For 11 point defects in crystals that contain nitrogen, the outward shift of the neighbours and maximum gap near the Fermi level were calculated with PBE. The calculations were run in VASP, and the results are collected in the table.

| crystal | crystal structure | defect | mean outward shift of neighbours (Å) | max. gap near the Fermi level (eV) |
|---|---|---|---|---|
| Al3Ga2InN6 | Cm | Al vacancy (site 3 of 3), cell of 35 atoms | 0.296 | 1.37 |
| Si3N4 | P6_3/m | Si vacancy, cell of 27 atoms | 0.132 | 3.37 |
| AlGaIn2N4 | P3m1 | Al-on-Ga antisite, cell of 32 atoms | −0.054 | 0.62 |
| ScAlN2 | P3m1 | Sc vacancy (site 4 of 4), cell of 47 atoms | 0.045 | 1.86 |
| ScAl3N4 | Pmm2 | N vacancy (next to 2 Al and 2 Sc), cell of 31 atoms | −0.038 | 0.93 |
| GdInN2 | R-3m | N vacancy, cell of 27 atoms | 0.024 | 0.77 |
| Si3Ge3N8 | R-3m | Si-on-Ge antisite, cell of 28 atoms | −0.065 | 1.71 |
| Al3InN4 | P3m1 | N vacancy (site 2 of 4), cell of 31 atoms | 0.061 | 1.07 |
| Mg4Si3SnN8 | C2 | Mg-on-Si antisite (site 2 of 2), cell of 32 atoms | 0.275 | 2.51 |
| AlAuC2N4 | C2/m | N vacancy (site 1 of 2), cell of 23 atoms | 0.064 | 1.80 |
| Hf3Ge3N8 | Imm2 | Ge-on-Hf antisite (4-fold site), cell of 28 atoms | −0.080 | 0.40 |

Of all crystals in the table, the Ge-on-Hf antisite in Hf3Ge3N8 has the smallest outward shift of the neighbours (−0.080 Å) and the Al vacancy in Al3Ga2InN6 the largest (0.296 Å). A tendency can be seen for the maximum gap near the Fermi level to be larger in crystals whose outward shift of the neighbours is larger. This does not hold for every pair. The Al vacancy in Al3Ga2InN6 has a larger outward shift of the neighbours than the Sc vacancy in ScAlN2 (0.296 Å against 0.045 Å), but a smaller maximum gap near the Fermi level (1.37 eV against 1.86 eV).